**Calculated minimum direct gaps of crystals that contain gallium**

This table holds calculated minimum direct gaps for 7 crystals that contain gallium. The method was PBE, run in FLEUR MaX-R8.1. The geometries were not relaxed in these runs. They had been relaxed with PBEsol before. Mean atomic mass depends only on the formula. It is not a result of the calculations.

\begin{tabular}{lrr}
\hline
crystal & minimum direct gap (eV) & mean atomic mass (u) \\
\hline
ScAl2GaO6 (R3) & 4.696 & 26.5 \\
AlGa2P3 (P6\_3mc) & 1.631 & 43.2 \\
Sc2GaIn3N6 (Cm) & 1.453 & 49.0 \\
LaGaO3 (R-3c) & 3.897 & 51.3 \\
LuGa2InO6 (P-3m1) & 1.880 & 52.5 \\
AlGaSbP (R3m) & 0.451 & 62.4 \\
AlGaInAs3 (P3m1) & 0.229 & 72.7 \\
\hline
\end{tabular}

The mean atomic mass tends to fall as the minimum direct gap rises. It is mostly lower where the minimum direct gap is larger. LaGaO3 is an exception. Its minimum direct gap is larger than that of AlGa2P3, 3.897 eV against 1.631 eV. Yet its mean atomic mass is higher, 51.3 u against 43.2 u. 3 crystals in the table contain oxygen. Their mean minimum direct gap is 3.491 eV. The others average 0.941 eV. Some of these crystals exist only on paper. Calculations of this kind do not show which can be made.